# Computed values of maximum zone-centre phonon frequency without LO shift and volume per atom for crystals of space group P3m1

This entry records calculated maximum zone-centre phonon frequency without LO shift and volume per atom for 12 crystals of space group P3m1. All values were obtained with PET-OMat-S as implemented in UPET.

| crystal | max. phonon at Γ, no LO shift (cm⁻¹) | volume per atom (Å³) |
|---|---|---|
| Co3IrRu3 | 278 | 12.81 |
| CaZn3Cd2O6 | 559 | 14.80 |
| Hf3Cr3CN5 | 612 | 10.39 |
| Al2GaSbN4 | 716 | 12.77 |
| CuAuBiSb | 178 | 23.12 |
| Zn3BeSeS3 | 519 | 19.59 |
| Si2SnC3 | 835 | 12.39 |
| Cd5SnSe4S2 | 259 | 29.87 |
| Al2InN3 | 766 | 12.35 |
| SiGe5 | 379 | 23.23 |
| Li2CuBr2Cl | 345 | 19.49 |
| Si6Ge7Sn2C | 695 | 22.17 |

In most cases, a crystal with a higher maximum zone-centre phonon frequency without LO shift has a smaller volume per atom. Comparing Si6Ge7Sn2C with Co3IrRu3 gives a counterexample. The maximum zone-centre phonon frequency without LO shift is higher for Si6Ge7Sn2C (695 cm⁻¹ against 278 cm⁻¹), while the volume per atom is larger (22.17 Å³ against 12.81 Å³). Another exception concerns Al2GaSbN4 and Hf3Cr3CN5. Of the two, Al2GaSbN4 has the higher maximum zone-centre phonon frequency without LO shift, 716 cm⁻¹ as opposed to 612 cm⁻¹. Its volume per atom, however, is larger than that of Hf3Cr3CN5, at 12.77 Å³ against 10.39 Å³. The 3 crystals that contain nitrogen have a mean volume per atom of 11.84 Å³, the remaining ones a mean of 19.72 Å³.